### Crystals that contain germanium: density of states near the Fermi level and mean nearest-neighbour distance

For 8 crystals that contain germanium I give here the density of states near the Fermi level and mean nearest-neighbour distance. The values come from my own calculations with r2SCAN, run in GPAW.

```
crystal       structure  DOS within 0.2 eV of the Fermi level (states/eV per atom)  mean nearest-neighbour distance (Å)
CuGeTeSe         P4/mmm                                                        0.4                               2.7183
Si2GeSn5             Cm                                                        0.0                               2.6360
NbGe        zinc blende                                                        1.0                               2.5211
HfNiGe2          Pmn2_1                                                        0.4                               2.4672
Pt4Si3Ge             Pm                                                        0.2                               2.4279
VMoSi2Ge2          F222                                                        0.5                               2.5180
AlAgGe     half-Heusler                                                        0.2                               2.6647
MgGeAs2            R-3m                                                        0.5                               2.6771
```

Knowing the density of states near the Fermi level of a crystal in this table tells little about its mean nearest-neighbour distance. No crystal here exceeds the mean nearest-neighbour distance of CuGeTeSe, which is 2.7183 Å, and none falls below that of Pt4Si3Ge, which is 2.4279 Å.